The band gap and effective hole mass in this table belong to 10 crystals that contain magnesium and result from calculations with PBE in GPAW 26.7.0 with local orbitals. The mean atomic mass is not a result of the calculations. It follows directly from the formula.

```
crystal       structure  band gap (eV)  mean atomic mass (u)  hole mass (mₑ)
MgZnCd2Te4         Ama2            1.0                103.11             0.2
MgZnCd2Te3Se         Pm            0.9                 97.03             0.2
Mg2Cd2Te3Se        Pmm2            1.2                 91.90             0.3
Mg2Cd2Te3Se        Amm2            1.1                 91.90             0.3
MgZn5Cd2Se8        P3m1            0.9                 75.49             0.4
MgSn5O6              Cm            1.2                 59.49             1.0
Mg4Te2SeS          P3m1            1.5                 57.93             0.5
MgZnCdS3           P3m1            1.6                 49.71             0.5
Mg4TeSeS2            Pm            1.9                 45.99             0.5
MgTi2GeO6            R3            1.7                 28.87             6.9
```

You can see a tendency for the band gap to be smaller where the mean atomic mass is higher. Compare MgZnCd2Te4 and MgZn5Cd2Se8: the mean atomic mass is 103.11 u for MgZnCd2Te4 and 75.49 u for MgZn5Cd2Se8, while the band gap is 1.0 eV and 0.9 eV. So MgZnCd2Te4 has the higher mean atomic mass but a larger band gap. The mean band gap is 1.7 eV for the 3 crystals that contain sulfur and 1.1 eV for the rest.